Calculations with rev-vdW-DF2 in VASP gave the density and mean nearest-neighbour distance shown here. The set covers 11 crystals of two elements. The mean atomic mass was not computed in these runs. It is set by the composition.

```
crystal            mean atomic mass (u)  density (g/cm³)  mean nearest-neighbour distance (Å)
SiC (rock salt)                    20.0            3.990                               2.0283
VS2 (P6_3mc)                       38.4            3.768                               2.3424
MnCl3 (R-3)                        40.3            2.987                               2.3719
PbF4 (I4/mmm)                      56.6            6.318                               2.0671
As5P (Aem2)                        67.6            5.059                               2.4536
CuTe (rock salt)                   95.6            7.773                               2.7331
InAg2 (P6_3/mmc)                  110.2            9.573                               2.8056
PbO (Pmn2_1)                      111.6            9.720                               2.2499
InCd (R-3m)                       113.6            7.694                               3.2195
BaSn2 (CdI2 type)                 124.9            5.869                               3.1386
AuPd2 (fluorite)                  136.6           11.883                               2.6495
```

A larger mean nearest-neighbour distance usually goes with a higher mean atomic mass in this table. As5P goes against this. Its mean nearest-neighbour distance is larger than that of PbO (2.4536 Å against 2.2499 Å). Yet its mean atomic mass is lower (67.6 u against 111.6 u). Top of the range in mean nearest-neighbour distance: InCd, 3.2195 Å. Bottom: SiC, 2.0283 Å.